### Crystals of space group Cmcm that contain carbon: density and lattice parameter a

Each row holds one of 6 crystals of space group Cmcm that contain carbon, with its density and lattice parameter a as calculated by PBEsol in SIESTA.

| crystal | density (g/cm³) | a (Å) |
|---|---|---|
| HfTa2C3 | 14.06 | 4.49 |
| LaCN2F | 5.04 | 3.86 |
| BiCN2F | 6.96 | 3.71 |
| NiC | 7.36 | 3.63 |
| ZrV2C | 6.77 | 3.15 |
| NbV2C | 7.35 | 3.07 |

The table's largest lattice parameter a belongs to HfTa2C3 (4.49 Å), its smallest to NbV2C (3.07 Å). In these data, the lattice parameter a does not follow the density in any clear way.